**Crystals of three elements: effective electron mass, effective hole mass and band gap**

This table holds calculated effective electron mass, effective hole mass and band gap for 10 crystals of three elements. The calculations used PBEsol as implemented in FLEUR MaX-R8.1. The crystal structures were relaxed beforehand with r2SCAN. Mean atomic mass is taken from the formula, not from the calculations.

| crystal | structure | electron mass (mₑ) | hole mass (mₑ) | mean atomic mass (u) | band gap (eV) |
|---|---|---|---|---|---|
| Zn3SeS2 | I-4m2 | 0.1 | 0.3 | 57 | 1.640 |
| AlInO3 | P6_3/mmc | 0.3 | 1.4 | 38 | 2.282 |
| CaMgS2 | P4/mmm | 0.3 | 0.4 | 32 | 2.101 |
| SrCaO2 | P-3m1 | 0.6 | 1.1 | 40 | 3.217 |
| NaLi2As | Heusler | 0.3 | 0.3 | 28 | 1.060 |
| SrMgS2 | P4/mmm | 0.2 | 0.4 | 44 | 1.522 |
| Ta2ZnO6 | P4_2/mnm | 0.9 | 1.9 | 58 | 2.838 |
| TaIrGe | half-Heusler | 0.3 | 0.7 | 149 | 0.902 |
| LiAlC | half-Heusler | 0.3 | 0.4 | 15 | 0.731 |
| Rb2PtCl6 | Fm-3m | 0.7 | 2.6 | 64 | 1.758 |

In most cases, the effective electron mass is larger where the effective hole mass is larger. One case against the trend: for SrMgS2 the effective hole mass is 0.4 mₑ and the effective electron mass is 0.2 mₑ, for NaLi2As the effective hole mass is 0.3 mₑ and the effective electron mass is 0.3 mₑ. The larger effective hole mass here comes with the smaller effective electron mass. The mean effective hole mass is 0.4 mₑ among the 3 crystals that contain sulfur and 1.2 mₑ among the others.